Density and mean nearest-neighbour distance of crystals that contain tin

For 15 crystals that contain tin, the density and mean nearest-neighbour distance were calculated with PBE using CP2K 2026.2, and the results are collected below. The column for the mean atomic mass is taken from the formula rather than from the calculations.

| crystal | structure | mean atomic mass (u) | density (g/cm³) | mean nearest-neighbour distance (Å) |
|---|---|---|---|---|
| Si4SnC3 | Cm | 33.39 | 3.85 | 1.9563 |
| Si3Ge2SnC2 | Cm | 46.53 | 4.58 | 2.1060 |
| SnO2 | C2/c | 50.24 | 4.86 | 1.9927 |
| Si3Ge2Sn2C3 | R3m | 50.30 | 4.96 | 2.1435 |
| Cd2SnF6 | Cmmm | 50.84 | 5.66 | 2.4184 |
| SrSnO3 | Pnma | 50.87 | 5.98 | 2.1979 |
| Ba3Ti2SnO9 | Amm2 | 51.36 | 6.12 | 2.1493 |
| ZnCdSnO4 | Imma | 51.50 | 6.30 | 2.0972 |
| Ba2CaSn3O9 | Amm2 | 54.32 | 6.17 | 2.2231 |
| Si3SnPbC3 | Pm | 55.77 | 5.65 | 2.0516 |
| Si3Ge4Sn3 | R3m | 73.09 | 4.56 | 2.5420 |
| HfSnPb2O6 | I4/m | 80.76 | 9.45 | 2.2037 |
| SiSn2 | P3m1 | 88.50 | 4.73 | 2.6589 |
| GeSnSb2Se5 | Cm | 92.19 | 5.34 | 2.7004 |
| Ca2Sn2Pb3Sb | P-4m2 | 132.62 | 7.47 | 3.4107 |

As a rule, the mean nearest-neighbour distance and the mean atomic mass go up together here, though not in every case. Cd2SnF6 does not fit this tendency. Its mean nearest-neighbour distance is larger than that of Si3SnPbC3 (2.4184 Å against 2.0516 Å), yet its mean atomic mass is lower (50.84 u against 55.77 u). The largest mean nearest-neighbour distance belongs to Ca2Sn2Pb3Sb, and the smallest to Si4SnC3.